## Work function, density of states near the Fermi level and surface energy for a set of films that contain germanium

The table below gives work function, density of states near the Fermi level and surface energy for 11 films that contain germanium, calculated with PBE using CP2K 2026.2.

| crystal | crystal structure | film | work function (eV) | DOS within 0.2 eV of the Fermi level (states/eV per atom) | surface energy (J/m²) |
|---|---|---|---|---|---|
| Si3GeSnC3(11-20) | P3m1 | 5.1 Å | 4.6 | 0.2 | 1.025 |
| SiGeC(11-20) | P3m1 | 6.7 Å | 4.4 | 0.3 | 0.826 |
| Ge2SnPb3C2(11-20) | P3m1 | 10.3 Å | 4.1 | 0.3 | 0.448 |
| SrAlGe(11-20) | P-6m2 | 6.5 Å | 3.6 | 0.3 | 0.785 |
| MoGe2(101) | I4/mmm | 15.5 Å | 4.9 | 0.5 | 1.488 |
| SrNi2Ge2(100) | I4/mmm | 6.3 Å | 3.7 | 0.5 | 1.008 |
| Si2GeC(11-20) | P3m1 | 5.3 Å | 5.1 | 0.5 | 1.043 |
| NiPtGe2(010) | Pmc2_1 | 12.1 Å | 4.8 | 0.6 | 1.629 |
| TiPtSiGe(010) | Pmc2_1 | 6.5 Å | 4.8 | 0.6 | 1.371 |
| Ni2Ge(10-10) | P6_3/mmc | 7.0 Å | 4.5 | 0.8 | 1.525 |
| SrSc2HfGe2(100) | I4mm | 8.5 Å | 2.5 | 1.1 | 0.820 |

Across the table, a larger work function tends to go with a higher surface energy. Si2GeC(11-20) and Ni2Ge(10-10) go against this tendency. Si2GeC(11-20) has the larger work function of the two (5.1 eV against 4.5 eV), yet its surface energy (1.043 J/m²) is lower than that of Ni2Ge(10-10) (1.525 J/m²). On average, the surface energy is 1.387 J/m² for the 3 crystals that contain nickel, and 0.976 J/m² for the rest. NiPtGe2(010) has the highest surface energy in the table, at 1.629 J/m². The lowest surface energy belongs to Ge2SnPb3C2(11-20), at 0.448 J/m².